Crystals that contain silicon and their calculated effective hole mass and refractive index

The effective hole mass and refractive index of 7 crystals that contain silicon were calculated with PBE, using VASP, and are collected in the table. Structural relaxation preceded the calculations and was carried out with PBEsol. The mean atomic mass requires no calculation, since it is fixed by the chemical formula.

```
crystal,structure,hole mass (mₑ),long-wavelength refractive index,mean atomic mass (u)
Hf3Si3N8,P-6,3.8,2.3,52
SiSnC2,P3m1,0.5,2.8,43
SiGe4SnN8,R3m,0.7,2.6,39
SnSiO4,P2,5.9,1.7,35
GeSiC2,P3m1,0.6,2.7,31
SiC,P6_3mc,0.6,2.7,20
Si2CN4,P2_1/m,1.0,2.2,18
```

A higher refractive index generally goes with a smaller effective hole mass in this set. Hf3Si3N8 and Si2CN4 run counter to this trend. The refractive index is 2.3 for Hf3Si3N8 and 2.2 for Si2CN4, whereas the effective hole mass is 3.8 mₑ and 1.0 mₑ, so that the effective hole mass of Hf3Si3N8 is larger despite its higher refractive index.